**Crystals that contain tantalum: transverse speed of sound and shear modulus**

For 20 crystals that contain tantalum, the transverse speed of sound and shear modulus were calculated in UPET at the PET-MAD-S 1.6 level and are listed in the table.

```
crystal,transverse speed of sound (km/s),shear modulus (GPa)
Ta2VN3 (R32),4.2,215.73
ZrTaN2 (P-6m2),4.1,184.28
Ta2MoN3 (P-6m2),3.6,166.75
TiTaCN (Cm),4.0,160.64
TaNbVN3 (P-6),4.1,158.00
HfTa2NbC4 (R3m),3.5,154.43
TaVC2 (P-6),3.5,120.95
TaNbCN (P4/mmm),3.2,117.41
TaNb2Ge6 (C222),3.5,115.94
Ta2NbGe6 (C222),3.4,115.59
TaW3 (Cmmm),2.3,101.58
Ta2Nb4AsP5 (Cm),3.4,98.00
TaNbN (P31m),2.9,97.91
Ta4As3P (C2),2.8,97.56
Ta3NbAs3P (C2),3.0,97.45
TiTaRu2 (Heusler),2.7,84.55
TaNbW2As8 (Cm),2.8,77.31
TaNb3W4 (Cmmm),2.2,70.21
TiTaMo2 (P2/m),2.3,54.46
TaNbP2 (P-6),2.6,50.68
```

Crystals with a higher shear modulus mostly have a higher transverse speed of sound as well. The tendency does not hold for TaW3 and Ta3NbAs3P. With a shear modulus of 101.58 GPa against 97.45 GPa, TaW3 still has a transverse speed of sound of 2.3 km/s, which is lower than the 3.0 km/s of Ta3NbAs3P. Ta2VN3 has the highest transverse speed of sound, at 4.2 km/s. TaNb3W4 has the lowest, at 2.2 km/s. The 3 crystals that contain tungsten have a mean transverse speed of sound of 2.4 km/s, the others one of 3.3 km/s.